# Point defects in crystals that contain silicon and their change in volume per atom and distance to the site's neighbours

This table covers 10 point defects in crystals that contain silicon. Their change in volume per atom and distance to the site's neighbours were calculated with PW91 using SIESTA.

| crystal | crystal structure | defect | change in volume (%) | mean distance to neighbours (Å) |
|---|---|---|---|---|
| Zn2SiO4 | I-42d | In-doped, cell of 28 atoms | 5.33 | 2.07 |
| Si4Ge3Sn3 | Imm2 | 25% Ga | 1.50 | 2.62 |
| SiGe | C2/m | 25% N, −1% biaxial strain in the (11-20) plane | -3.14 | 2.15 |
| Ti3NbSi4 | Pmmm | 8.33% Hf, +1% biaxial strain in the (001) plane | 0.65 | 2.84 |
| HfSiO4 | Cmmm | 6.25% Cl | 5.26 | 2.39 |
| Mg2SiSnN4 | I-4 | 10% In, +3% biaxial strain in the (001) plane | 1.88 | 2.26 |
| SiC | P3m1 | 20% B | 4.27 | 2.03 |
| SiGe2Sn | P6_3mc | 25% Nb, +0.8% biaxial strain in the (0001) plane | -0.05 | 2.56 |
| BaNaLi4Si2 | Pmm2 | 6.25% Ga | -0.69 | 2.67 |
| Si4PbC5 | I-4 | 20% N | -0.71 | 1.97 |

The change in volume per atom ranges from -3.14 % for SiGe with 25% N to 5.33 % for In-doped Zn2SiO4. No clear relation between change in volume per atom and distance to the site's neighbours appears in this table. A mean change in volume per atom of -0.56 % holds for the 3 crystals that contain germanium. For the remaining crystals it is 2.28 %.